### Substitution energy and maximum gap near the Fermi level of aluminium-doped crystals

The table below lists substitution energy and maximum gap near the Fermi level for 12 aluminium-doped crystals, all calculated with r2SCAN+D3(BJ) in the unnamed plane-wave code.

```
crystal	crystal structure	defect	substitution energy (eV)	max. gap near the Fermi level (eV)
Sb2AsS2	C2/m	Al-doped, cell of 30 atoms	0.68	0.32
Y3Sc4N7	R3m	Al-doped, cell of 42 atoms	2.47	0.43
ZrPdSn	half-Heusler	Al-doped, cell of 24 atoms	0.98	0.61
Cd3Cu2Sn3O8	C2	Al-doped, cell of 32 atoms	-2.24	0.80
InSe	P-6m2	Al-doped, cell of 32 atoms	-0.30	0.92
GaCd2AgTe4	I-42m	Al-doped, cell of 32 atoms	-0.41	1.09
Si2SnC3	Cm	Al-doped, cell of 24 atoms	1.08	1.26
Ga3InSe4	P3m1	Al-doped, cell of 32 atoms	-0.60	1.27
Zn4BeTe2Se3	Imm2	Al-doped, cell of 30 atoms	1.56	1.68
SiGeSn2O8	Imm2	Al-doped, cell of 48 atoms	-1.86	2.85
GaBiTeO6	P312	Al-doped, cell of 54 atoms	-3.09	2.90
Mg2SiSnO6	R3	Al-doped, cell of 40 atoms	1.86	4.42
```

Of the crystals listed, Al-doped Y3Sc4N7 has the highest substitution energy, 2.47 eV, and Al-doped GaBiTeO6 the lowest, −3.09 eV. The substitution energy gives little guide to the maximum gap near the Fermi level here. Among the 4 crystals that contain oxygen, the substitution energy averages −1.33 eV. The remaining crystals average 0.68 eV. Each defect is neutral, and its energy assumes that atoms are exchanged with the pure elements.